# Mean nearest-neighbour distance, elastic constant C33 and elastic constant C12 of crystals of two elements

Using PBEsol in GPAW, we computed the mean nearest-neighbour distance, elastic constant C33 and elastic constant C12 of 10 crystals of two elements. The table summarizes what came out.

```
crystal           mean nearest-neighbour distance (Å)  C33 (GPa)  C12 (GPa)
SiO2 (P4_12_12)                                 1.630         43       3.20
LiMg2 (P-3m1)                                   3.080         62      29.06
GeS (R3m)                                       2.566         63      28.37
GaBi (wurtzite)                                 2.735         90      31.94
SiGe3 (P-6m2)                                   2.418        168      48.18
Al3Ag (P4/mmm)                                  2.822        170      57.88
AgMo (P4/mmm)                                   2.642        261      97.11
HfO2 (P4_2/nmc)                                 2.076        348     244.79
NbSi2 (I4/mmm)                                  2.671        414     148.83
Ta2B (CdI2 type)                                2.239        418     124.57
```

Of the crystals listed, Ta2B has the highest elastic constant C33 (418 GPa) and SiO2 has the lowest elastic constant C33 (43 GPa). The table shows a positive tendency between elastic constant C33 and elastic constant C12. A higher elastic constant C33 mostly comes with a higher elastic constant C12. When Ta2B and HfO2 are compared, the tendency is reversed: Ta2B has the higher elastic constant C33, 418 GPa against 348 GPa, yet its elastic constant C12 is lower, 124.57 GPa against 244.79 GPa.